**Table of gap between filled and empty levels and defect formation energy for point defects in crystals that contain oxygen**

Calculated values of gap between filled and empty levels and defect formation energy for 10 point defects in crystals that contain oxygen follow. All runs used PBEsol in VASP 6.6.1.

```
crystal     crystal structure                                      defect  gap between filled and empty levels (eV)  defect formation energy (eV)
ZrO2                 I4_1/amd                Zr vacancy, cell of 29 atoms                                     0.323                        17.938
LaScO3                   Pnma                Sc vacancy, cell of 39 atoms                                     0.000                        13.582
Ba2LaTaO6                 R-3                 O vacancy, cell of 39 atoms                                     0.372                         6.477
MgZn2O3                 P-3m1  O vacancy (next to 6 Zn), cell of 23 atoms                                     1.254                         4.295
ZrHfN2O                    Cm   N vacancy (site 4 of 6), cell of 29 atoms                                     0.000                         3.650
Na2Sb4O11                R-3c   O vacancy (site 3 of 3), cell of 33 atoms                                     0.776                         3.192
Si2GeSnO8                Imm2            H interstitial, cell of 37 atoms                                     0.000                         1.942
Zn2AlGa3O8               R-3m         Ga-on-Zn antisite, cell of 28 atoms                                     0.000                         1.099
Zr3TiO8                 I-42m           Ti interstitial, cell of 25 atoms                                     0.466                         0.875
Ti2SnO6                    C2            H interstitial, cell of 37 atoms                                     0.471                         0.417
```

Knowing the gap between filled and empty levels of a crystal in this table says little about its defect formation energy.